Minimum direct gaps for a set of crystals of four elements

Calculations with HSE06@PBE in GPAW 26.7.0 provide the minimum direct gaps of the 9 crystals of four elements shown in the table below. These calculations start from structures that had already been relaxed with PBEsol. It should be kept in mind that the mean atomic mass is determined by the formula, not by the calculations.

| crystal | mean atomic mass (u) | minimum direct gap (eV) |
|---|---|---|
| SrAg4Se2I2 (P4/mmm) | 103.43 | 1.94 |
| Cd4Te2SeS (Cm) | 101.98 | 0.83 |
| AlIn2SbP2 (Imm2) | 73.39 | 0.96 |
| Zn4HgSe2S3 (Cm) | 71.62 | 1.12 |
| ZnSnBi2O6 (R3) | 69.80 | 4.60 |
| KLiTa2O6 (R3) | 50.39 | 4.68 |
| Y2AlInN4 (P3m1) | 46.96 | 2.09 |
| AlGaInN3 (P2_1) | 42.26 | 2.86 |
| LiHC2O2 (P-1) | 10.66 | 4.76 |

LiHC2O2 stands at the upper end of the range, with a minimum direct gap of 4.76 eV, and Cd4Te2SeS at the lower end, with 0.83 eV. In general, the minimum direct gap decreases as the mean atomic mass increases, although the correspondence is not strict. SrAg4Se2I2 departs from this trend. Its mean atomic mass is higher than that of AlIn2SbP2 (103.43 u against 73.39 u), yet its minimum direct gap is larger (1.94 eV against 0.96 eV).